### Bulk modulus, minimum optical phonon frequency and Young's modulus in a set of crystals that contain nickel

The table lists the bulk modulus, minimum optical phonon frequency and Young's modulus of 9 crystals that contain nickel, calculated with MACE-MPA-0 in MACE 0.3.16.

```json
[
  {"crystal": "VNiPt", "structure": "Imm2", "bulk modulus (GPa)": 247, "min. optical phonon at Γ (cm⁻¹)": 123.4, "Young's modulus (GPa)": 273.21},
  {"crystal": "Co5NiSi3", "structure": "Amm2", "bulk modulus (GPa)": 206, "min. optical phonon at Γ (cm⁻¹)": 85.2, "Young's modulus (GPa)": 190.80},
  {"crystal": "Nb3NiSi4", "structure": "Pm", "bulk modulus (GPa)": 196, "min. optical phonon at Γ (cm⁻¹)": 104.6, "Young's modulus (GPa)": 193.36},
  {"crystal": "CoNi3Si2", "structure": "P2_1/m", "bulk modulus (GPa)": 193, "min. optical phonon at Γ (cm⁻¹)": 105.6, "Young's modulus (GPa)": 209.20},
  {"crystal": "CoNi2IrSi4", "structure": "Pm", "bulk modulus (GPa)": 172, "min. optical phonon at Γ (cm⁻¹)": 107.3, "Young's modulus (GPa)": 206.69},
  {"crystal": "Ni6Sn2B", "structure": "P-62m", "bulk modulus (GPa)": 145, "min. optical phonon at Γ (cm⁻¹)": 86.1, "Young's modulus (GPa)": 105.80},
  {"crystal": "NiCu2Sn", "structure": "Ama2", "bulk modulus (GPa)": 123, "min. optical phonon at Γ (cm⁻¹)": 77.4, "Young's modulus (GPa)": 118.75},
  {"crystal": "NiSnBi2O6", "structure": "R3", "bulk modulus (GPa)": 103, "min. optical phonon at Γ (cm⁻¹)": 84.0, "Young's modulus (GPa)": 124.68},
  {"crystal": "NiCu3Ag2Sn2", "structure": "Pm", "bulk modulus (GPa)": 93, "min. optical phonon at Γ (cm⁻¹)": 51.9, "Young's modulus (GPa)": 67.24}
]
```

Among these crystals, the Young's modulus is highest for VNiPt (273.21 GPa) and lowest for NiCu3Ag2Sn2 (67.24 GPa). The minimum optical phonon frequency and the Young's modulus tend to rise together: a higher minimum optical phonon frequency usually goes with a higher Young's modulus. Compared with NiSnBi2O6, Ni6Sn2B has a higher minimum optical phonon frequency (86.1 cm⁻¹ against 84.0 cm⁻¹) but a lower Young's modulus (105.80 GPa against 124.68 GPa), which runs against the trend. Co5NiSi3 and Ni6Sn2B have nearly the same minimum optical phonon frequency (85.2 cm⁻¹ and 86.1 cm⁻¹) but clearly different Young's moduli (190.80 GPa and 105.80 GPa). The 4 crystals that contain tin have a mean Young's modulus of 104.12 GPa, while the others have one of 214.65 GPa. Not all of these crystals are known to be makeable, since some exist only on paper, and calculations of this kind do not settle the question.